## Maximum shift of a host atom, density of states near the Fermi level and defect formation energy in a set of point defects in crystals that contain nickel

The table below lists the maximum shift of a host atom, density of states near the Fermi level and defect formation energy of 9 point defects in crystals that contain nickel, and every value in it was calculated with PBE in VASP.

```
crystal	crystal structure	defect	max. shift of a host atom (Å)	DOS within 0.4 eV of the Fermi level (states/eV per atom)	defect formation energy (eV)
Ni3N	P6_322	N interstitial, cell of 25 atoms	0.27	0.632	3.19
CoNi3Si8	Pm-3m	Si-on-Ni antisite, cell of 24 atoms	0.08	0.280	3.09
Ti2TaAl11Ni2	P4mm	Ni vacancy (next to 12 Al), cell of 31 atoms	0.10	0.437	2.29
Al3NiCuIr	P4mm	Al-on-Ir antisite, cell of 24 atoms	0.10	0.291	2.28
Al4CoNiRu2	R-3m	Al-on-Co antisite, cell of 32 atoms	0.12	0.334	1.60
Al2NiRu	P4/mmm	Al-on-Ru antisite, cell of 32 atoms	0.11	0.369	1.40
Mg2Ni3P	R-3m	P-on-Mg antisite, cell of 24 atoms	0.26	0.508	0.92
Ni3Pd	Cu3Au type	O interstitial, cell of 33 atoms	0.16	1.515	-0.30
Al4NiRhRu2	R-3m	Rh-on-Ru antisite, cell of 32 atoms	0.03	0.230	-0.68
```

As a rule of thumb for this table, a higher density of states near the Fermi level mostly comes with a larger maximum shift of a host atom, even if not every pair of crystals follows it. We should not expect the rule to hold for every pair. For the Ni vacancy in Ti2TaAl11Ni2 and the Al-on-Co antisite in Al4CoNiRu2, the density of states near the Fermi level values are 0.437 states/eV per atom and 0.334 states/eV per atom, so the Ni vacancy in Ti2TaAl11Ni2 has the higher one, but the maximum shift of a host atom values are 0.10 Å and 0.12 Å, and the maximum shift of a host atom of the Ni vacancy in Ti2TaAl11Ni2 is smaller. If we separate the crystals that contain aluminium from the others, we find a mean maximum shift of a host atom of 0.09 Å for these 5 and 0.19 Å for the remaining ones. Reading down the column, we find that the maximum shift of a host atom is largest for the N interstitial in Ni3N, at 0.27 Å, and smallest for the Rh-on-Ru antisite in Al4NiRhRu2, at 0.03 Å. All defects here are neutral, and their energies refer to atoms exchanged with the pure elements.